## Values of change in volume per atom and distance to the site's neighbours for a set of point defects in crystals that contain zinc

Here we have 8 point defects in crystals that contain zinc. For each one the table gives the change in volume per atom and distance to the site's neighbours. These are calculated values, from CHGNet 0.3.0 runs in the chgnet package.

| crystal | crystal structure | defect | change in volume (%) | mean distance to neighbours (Å) |
|---|---|---|---|---|
| ZnWO4 | F-43m | 12.5% V | -1.03 | 1.7309 |
| Cu2ZnSnS4 | I-42m | 25% Mn | 2.51 | 2.4266 |
| MgZn2O3 | Imm2 | 10% Al, +1% biaxial strain in the (100) plane | -0.64 | 1.8084 |
| ZnO | wurtzite | 5.56% Mg | -0.08 | 1.9890 |
| ZnSiN2 | Cm | 25% Au, +3% biaxial strain in the (11-20) plane | 0.44 | 2.1726 |
| ZnTe | zinc blende | Bi-doped, cell of 32 atoms | 0.50 | 2.7408 |
| CaZnO2 | P3m1 | 4.17% Cl | 2.08 | 2.4617 |
| Zn3CdSeS3 | Pm | As-doped, +1% biaxial strain in the (001) plane, cell of 32 atoms | -0.20 | 2.3991 |

In this set, Bi-doped ZnTe has the largest distance to the site's neighbours: 2.7408 Å. ZnWO4 with 12.5% V lies at the other end, with 1.7309 Å. A rough rule holds in this set. A larger change in volume per atom tends to come with a larger distance to the site's neighbours. Treat it as a tendency only. The trend does not hold for every pair. Compare Cu2ZnSnS4 with 25% Mn with Bi-doped ZnTe. The change in volume per atom of Cu2ZnSnS4 with 25% Mn is 2.51 %, that of Bi-doped ZnTe is 0.50 %. But the distance to the site's neighbours of Cu2ZnSnS4 with 25% Mn is smaller, at 2.4266 Å against 2.7408 Å.